# Numerical experiment: Fermi velocity, formation energy and density of crystals of space group P4/mmm

The table lists the Fermi velocity, formation energy and density of 10 crystals of space group P4/mmm, all calculated with MS2 in GPAW.

| crystal | mean Fermi velocity (×10⁵ m/s) | formation energy (eV/atom) | density (g/cm³) |
|---|---|---|---|
| TaCu2Ru | 3.8 | -0.040 | 12.69 |
| TaAu | 6.3 | -0.078 | 18.45 |
| FePt | 5.6 | -0.275 | 15.33 |
| NbCo2Ir | 3.8 | -0.354 | 13.17 |
| TaCo2Ir | 3.8 | -0.416 | 16.06 |
| TiCo2Ir | 3.4 | -0.454 | 12.21 |
| TaRh | 6.3 | -0.477 | 15.25 |
| TaIr | 6.5 | -0.585 | 19.92 |
| TaPt | 6.4 | -0.665 | 19.74 |
| NbSF2 | 4.9 | -2.005 | 3.48 |

On the whole, the Fermi velocity is higher where the density is higher. A departure from this is found for TaCu2Ru and NbSF2. Although the density of TaCu2Ru is higher (12.69 g/cm³ versus 3.48 g/cm³), its Fermi velocity is lower (3.8 ×10⁵ m/s versus 4.9 ×10⁵ m/s). Of the crystals in the table, TaIr has the highest density, at 19.92 g/cm³, and NbSF2 the lowest, at 3.48 g/cm³.